### Crystals that contain scandium: density, transverse speed of sound, volume per atom and shear modulus

Below are the density, transverse speed of sound, volume per atom and shear modulus of 12 crystals that contain scandium. All values were calculated at the GFN1-xTB level with tblite.

```
crystal        structure  density (g/cm³)  transverse speed of sound (km/s)  volume per atom (Å³)  shear modulus (GPa)
ScGa3N4            Pm-3m            6.587                             3.740                 9.774                 92.1
ScAl4Ga2InP8          Pm            3.086                             2.932                22.027                 26.5
ScGa5N6               R3            5.385                             2.793                12.273                 42.0
ScGa3O6               R3            5.770                             2.771                10.076                 44.2
ScGa5N6               Cm            5.354                             2.744                12.345                 40.3
Sc2Ga5InN8         P-42m            5.790                             2.637                11.928                 40.3
ScAlGa6In4N12         Cm            5.603                             2.604                13.801                 38.0
ScGa3O6              R32            5.735                             2.531                10.137                 36.8
ScGa4InN6             Cm            5.739                             2.509                12.603                 36.1
ScAlGa2In4N8          C2            5.992                             2.378                13.556                 33.9
ScGa3O6              R-3            5.703                             2.151                10.194                 26.4
ScIn5N6             P31m            6.665                             2.021                14.598                 27.1
```

Crystals with a higher shear modulus tend to have a higher transverse speed of sound as well, although the trend is not strict. This does not hold for ScAlGa6In4N12 and ScAl4Ga2InP8. Although the shear modulus of ScAlGa6In4N12 is higher (38.0 GPa compared with 26.5 GPa), its transverse speed of sound is lower (2.604 km/s compared with 2.932 km/s). At the upper end of the transverse speed of sound values is ScGa3N4 with 3.740 km/s. At the lower end is ScIn5N6 with 2.021 km/s. With shear moduli of 26.5 GPa and 26.4 GPa, ScAl4Ga2InP8 and ScGa3O6 (R-3) hardly differ in this respect, whereas their transverse speeds of sound of 2.932 km/s and 2.151 km/s do.